### Maximum instantaneous d-shell moment and band gap of crystals that contain oxygen

Listed here are 19 crystals that contain oxygen together with their maximum instantaneous d-shell moment and band gap, which were obtained from PBEsol+DMFT calculations in w2dynamics 1.1.5 on the bands of Quantum ESPRESSO 7.5. The geometries used here come from an earlier relaxation with r2SCAN. The DMFT results are for the paramagnetic state at 600 K. Unlike the other columns, the mean atomic mass comes from the formula alone, not from the calculations.

| crystal | structure | max. instantaneous moment of a d shell (μB) | mean atomic mass (u) | band gap (eV) |
|---|---|---|---|---|
| Ba2Fe2Se2Br2O | I4/mmm | 3.88 | 80.01 | 1.63 |
| VPb2O4 | I4/mmm | 1.59 | 75.62 | 0.00 |
| Ba2Fe2H2Se2O | I4/mmm | 3.84 | 62.48 | 1.77 |
| Hf2ZnCuO6 | R3 | 0.97 | 58.19 | 4.47 |
| Co2CuPtO4 | P2/c | 1.05 | 55.06 | 0.00 |
| Co2CuPtO4 | P2/m | 1.11 | 55.06 | 0.00 |
| TaNbIn2O8 | P2 | 1.36 | 52.62 | 4.69 |
| Nb4O5 | P4_2/nmc | 1.58 | 50.18 | 0.00 |
| SrLaFe2O5 | P4/mmm | 4.35 | 46.47 | 0.00 |
| Ca3HfCrO7 | I4mm | 2.32 | 38.56 | 0.00 |
| NiCuO2 | I4_122 | 1.85 | 38.56 | 1.99 |
| Ti2O | CdI2 type | 1.57 | 37.24 | 0.00 |
| Ca2Fe2BrClO4 | Cm | 4.74 | 37.12 | 4.08 |
| SrTiO3 | P2_1/m | 1.20 | 36.70 | 5.00 |
| ZrVO4 | Pc | 1.54 | 34.36 | 0.54 |
| VGaO4 | P2/c | 1.45 | 30.78 | 2.27 |
| TiVO4 | I-4m2 | 1.55 | 27.13 | 0.00 |
| TiO2 | P2_1/c | 1.16 | 26.62 | 3.67 |
| Mg4NiO5 | C2/m | 1.91 | 23.59 | 5.83 |

With 4.74 μB, Ca2Fe2BrClO4 shows the largest maximum instantaneous d-shell moment in the table, while the smallest maximum instantaneous d-shell moment, 0.97 μB, belongs to Hf2ZnCuO6. For these entries, knowing the maximum instantaneous d-shell moment does not allow the band gap to be judged in any clear way. A mean maximum instantaneous d-shell moment of 4.20 μB is found for the 4 entries that contain iron, while the remaining entries give 1.48 μB.